# Crystals that contain silicon: effective electron mass and band gap

Calculated values (TPSS, VASP 6.6.1) of the effective electron mass and band gap are tabulated for 12 crystals that contain silicon. Relaxation of the structures had been done with r2SCAN in advance. Values of mean atomic mass follow directly from the chemical formula.

| crystal | electron mass (mₑ) | mean atomic mass (u) | band gap (eV) |
|---|---|---|---|
| HfSiO4 (Fmmm) | 0.8 | 45.1 | 4.588 |
| HfSi2SnO8 (Fmm2) | 1.1 | 40.1 | 3.764 |
| TiSiSnO6 (P1) | 1.2 | 32.3 | 3.667 |
| ZrHfSi2O8 (P2) | 1.0 | 37.8 | 3.441 |
| SiGeO4 (I4_1md) | 0.3 | 27.5 | 3.389 |
| SnSiO4 (I4_1md) | 0.3 | 35.1 | 2.670 |
| Si4Se7S (C2) | 0.5 | 58.1 | 2.659 |
| SnSiO4 (Fmmm) | 0.5 | 35.1 | 2.630 |
| Ti2Si3C5 (R3m) | 0.7 | 24.0 | 0.960 |
| Si7PbC8 (Pm) | 0.3 | 31.2 | 0.904 |
| ZnSiN2 (R3m) | 0.2 | 30.4 | 0.772 |
| HfSi3S8 (C2/m) | 0.4 | 43.3 | 0.469 |

A tendency is seen for the band gap to be larger in crystals whose effective electron mass is larger. An exception is Ti2Si3C5: its effective electron mass is larger than that of SiGeO4 (0.7 mₑ against 0.3 mₑ), yet its band gap is smaller (0.960 eV against 3.389 eV). The effective electron mass ranges from 0.2 mₑ for ZnSiN2 to 1.2 mₑ for TiSiSnO6. Mean effective electron mass: 0.8 mₑ for the 4 crystals that contain hafnium, 0.5 mₑ for all others.